In the following table I have gathered the minimum optical phonon frequency and volume per atom of 10 crystals that contain tellurium, which were obtained from PET-MAD-S 1.6 calculations carried out in UPET 0.3.1.

```
crystal	structure	min. optical phonon at Γ (cm⁻¹)	volume per atom (Å³)
InGe4Bi3Te10	Pm	-86.08	32.89
ZnCd2Te3	Imm2	36.86	32.80
Sn2Pb2Te3Se	C2/m	-30.33	32.51
Mg2Cd3Te4S	Cm	32.32	32.17
Hg3TeSeS	P3m1	17.52	30.38
Pb5TeSe2S2	I4mm	-57.14	29.78
Zn2Hg2TeSe2S	P3m1	22.48	26.49
Zn5HgTe3S3	P3m1	23.82	25.05
In2TeS2	I4/mmm	44.45	24.23
Zn3Te2S	I4/mmm	-131.84	21.93
```

There is no clear link between the volume per atom and the minimum optical phonon frequency in the data collected here. A useful comparison is between InGe4Bi3Te10 and ZnCd2Te3: their volume per atom is very similar at 32.89 Å³ and 32.80 Å³, while their minimum optical phonon frequency is clearly different at −86.08 cm⁻¹ and 36.86 cm⁻¹. The negative numbers in the phonon table should be read as imaginary frequencies. Where they appear, the structure is not stable in the form we calculated.